# Properties of crystals that contain titanium: density, mean nearest-neighbour distance and formation energy

Listed here are density, mean nearest-neighbour distance and formation energy for 18 crystals that contain titanium. The values were obtained from calculations with SevenNet-l3i5 in SevenNet.

| crystal | structure | density (g/cm³) | mean nearest-neighbour distance (Å) | formation energy (eV/atom) |
|---|---|---|---|---|
| TiTaSnC | P3m1 | 8.088 | 2.347 | 0.4802 |
| TiSnC2 | R-3m | 6.740 | 2.259 | 0.3522 |
| TiCrSb2 | P-3m1 | 6.856 | 2.736 | -0.2379 |
| TiTaNbSi3 | I4mm | 6.558 | 2.562 | -0.3179 |
| Ti2TaNbAl8Ni4 | Fmm2 | 5.937 | 2.545 | -0.4107 |
| TiCrN2 | P4/mmm | 5.721 | 2.090 | -1.0899 |
| Ti4V2MoN7 | R3m | 6.096 | 2.085 | -1.3282 |
| CsTiCl3 | cubic perovskite | 3.628 | 2.753 | -1.6232 |
| TiGe2SnO6 | Amm2 | 5.012 | 1.917 | -1.6921 |
| TiSn3O6 | P4/mmm | 6.339 | 2.144 | -1.7120 |
| Sr2TiSnO6 | P4mm | 5.504 | 2.108 | -2.6639 |
| TiSi3O8 | P2/m | 4.143 | 1.809 | -2.6775 |
| La2TiGaO6 | R-3 | 6.619 | 2.087 | -2.9410 |
| LaScTi2O6 | Cm | 4.982 | 2.022 | -3.0330 |
| ZrTi3O8 | P-4m2 | 4.016 | 1.985 | -3.1007 |
| ZrTiO4 | P2_12_12 | 4.779 | 1.975 | -3.1402 |
| HfTi3O8 | Cm | 5.036 | 1.950 | -3.1608 |
| CaLa2TiO6 | R-3 | 5.497 | 2.096 | -3.2757 |

At the top of the range in density stands TiTaSnC with 8.088 g/cm³. At the bottom stands CsTiCl3 with 3.628 g/cm³. Where the formation energy is higher, the density is usually higher too. An exception is seen for CsTiCl3 and CaLa2TiO6: CsTiCl3 has the higher formation energy of the two (-1.6232 eV/atom against -3.2757 eV/atom), yet its density is lower (3.628 g/cm³ against 5.497 g/cm³).